# Table of band gap and ionisation energy: films with (11-20) faces that contain arsenic

Values: band gap and ionisation energy of 10 films with (11-20) faces that contain arsenic, obtained from HSE06@PBE calculations run in GPAW 26.7.0. Each structure was first relaxed with PBEsol.

| crystal | crystal structure | film | band gap (eV) | ionisation energy (eV) |
|---|---|---|---|---|
| Al3SbAs2(11-20) | P3m1 | 4.1 Å | 2.4 | 5.823 |
| SrZnCdAs2(11-20) | P3m1 | 8.6 Å | 1.2 | 4.288 |
| GaAlAs2(11-20) | P3m1 | 16.0 Å | 1.7 | 5.471 |
| AlGaSbAs(11-20) | – | 8 Å, Sb at the surface | 1.0 | 4.855 |
| Al2AsP(11-20) | R3m | 3.9 Å | 2.9 | 6.279 |
| AlGa2As3(11-20) | – | 8 Å, As at the surface | 1.7 | 5.511 |
| AlGa2As2P(11-20) | P3m1 | 7.9 Å | 1.7 | 5.624 |
| GaBSbAs(11-20) | R3m | 7.7 Å | 1.2 | 5.123 |
| Ga2AsP(11-20) | P3m1 | 3.9 Å | 2.6 | 6.074 |
| GaAs(11-20) | wurtzite | 4.0 Å | 2.4 | 5.875 |

The ionisation energy mostly rises with the band gap: a larger band gap tends to come with a higher ionisation energy. The trend fails for SrZnCdAs2(11-20) against AlGaSbAs(11-20). With the larger band gap (1.2 eV against 1.0 eV), SrZnCdAs2(11-20) has the lower ionisation energy (4.288 eV against 4.855 eV).